Below we give the mean nearest-neighbour distance and lattice parameter c for 6 crystals of space group P3m1 that contain chlorine, as calculated with LDA in GPAW 26.7.0.

| crystal | mean nearest-neighbour distance (Å) | c (Å) |
|---|---|---|
| CuBiPCl | 2.550 | 6.59 |
| Cd2PCl | 2.495 | 6.67 |
| CuSbPCl | 2.505 | 6.69 |
| Hg2PCl | 2.512 | 6.88 |
| Ag2ICl | 2.568 | 6.96 |
| NbBiCl | 2.654 | 7.53 |

A larger mean nearest-neighbour distance mostly goes with a larger lattice parameter c in this set. One exception is CuBiPCl: its mean nearest-neighbour distance is larger than that of CuSbPCl (2.550 Å against 2.505 Å), yet its lattice parameter c is smaller (6.59 Å against 6.69 Å). The mean nearest-neighbour distance ranges from 2.495 Å for Cd2PCl to 2.654 Å for NbBiCl.